**Mean nearest-neighbour distance and density of crystals of space group Pm-3m**

For 9 crystals of space group Pm-3m, the mean nearest-neighbour distance and density given below were calculated with PBE using VASP. Unlike the other quantities, the mean atomic mass is taken from the formula rather than calculated.

```
crystal  mean nearest-neighbour distance (Å)  mean atomic mass (u)  density (g/cm³)
Na4Cl3F                                2.760                 27.16            2.145
AlCo3C                                 2.013                 43.16            6.967
LuY3N4                                 2.434                 62.21            7.164
Y3GaC                                  2.631                 69.69            5.041
K4I3Cl                                 3.517                 71.57            2.732
Ta3NbC4                                2.240                 85.47           12.633
Sr3BiN                                 2.846                 97.17            5.553
Cs3BrO                                 3.188                 98.93            4.022
Ba3SbN                                 2.991                109.55            5.397
```

Density and mean nearest-neighbour distance tend to move in opposite directions, a higher density mostly going with a smaller mean nearest-neighbour distance. The tendency does not hold for Sr3BiN and Y3GaC: the density of Sr3BiN is higher (5.553 g/cm³ against 5.041 g/cm³), while its mean nearest-neighbour distance is larger (2.846 Å against 2.631 Å). Of the crystals listed, K4I3Cl has the largest mean nearest-neighbour distance (3.517 Å) and AlCo3C the smallest mean nearest-neighbour distance (2.013 Å).